Crystals that contain tin: elastic constant C44 and Debye temperature

The table lists the elastic constant C44 and Debye temperature of 9 crystals that contain tin, all calculated with MACE-MPA-0+D3(BJ) in MACE.

| crystal | structure | C44 (GPa) | elastic Debye temperature (K) |
|---|---|---|---|
| SnSiO4 | I4_1md | 107.81 | 608.9 |
| Ti2SnPbO6 | P4/mmm | 92.02 | 523.4 |
| SnC | zinc blende | 77.36 | 358.9 |
| KLaHfSnO6 | P4/mmm | 75.25 | 495.5 |
| ZrNiSn | half-Heusler | 71.81 | 374.5 |
| ZrPtSn | half-Heusler | 66.01 | 276.8 |
| ZrPdSn | half-Heusler | 53.04 | 289.8 |
| MgZn3Si2Sn2O12 | R3 | 21.57 | 441.0 |
| Hf3SnO8 | P-43m | 21.05 | 328.6 |

As the Debye temperature grows, the elastic constant C44 tends to grow with it, though not in every case. An exception appears between MgZn3Si2Sn2O12 (Debye temperature 441.0 K, elastic constant C44 21.57 GPa) and SnC (Debye temperature 358.9 K, elastic constant C44 77.36 GPa). The Debye temperature is higher for MgZn3Si2Sn2O12, but its elastic constant C44 is lower.